## Results for films with (100) faces: maximum atomic spin moment, density of states near the Fermi level and surface energy

The following table holds the maximum atomic spin moment, density of states near the Fermi level and surface energy of 6 films with (100) faces. Each value was obtained from a PBEsol calculation in GPAW.

| crystal | crystal structure | film | max. spin moment of an atom (μB) | DOS within 0.2 eV of the Fermi level (states/eV per atom) | surface energy (J/m²) |
|---|---|---|---|---|---|
| Fe2As(100) | P4/nmm | 7.1 Å | 2.43 | 1.1 | 1.718 |
| FeCoPt(100) | Imm2 | 5.3 Å | 2.96 | 1.1 | 2.434 |
| VPt3(100) | I4/mmm | 5.8 Å | 1.56 | 1.1 | 2.647 |
| CaMnSn(100) | P4/nmm | 8.9 Å | 3.18 | 0.8 | 0.970 |
| Mn2Au5(100) | C2/m | 13.5 Å | 3.97 | 0.4 | 1.484 |
| LaMnAs(100) | P4/nmm | 10.0 Å | 2.34 | 0.9 | 1.101 |

Of all crystals in the table, VPt3(100) has the highest surface energy, at 2.647 J/m². The lowest surface energy belongs to CaMnSn(100), at 0.970 J/m². The density of states near the Fermi level broadly follows the surface energy.

One exception is Mn2Au5(100). Its surface energy of 1.484 J/m² exceeds the 0.970 J/m² of CaMnSn(100), but its density of states near the Fermi level (0.4 states/eV per atom) is lower than that of CaMnSn(100) (0.8 states/eV per atom). The 3 crystals that contain manganese have a mean surface energy of 1.185 J/m². The others average 2.266 J/m².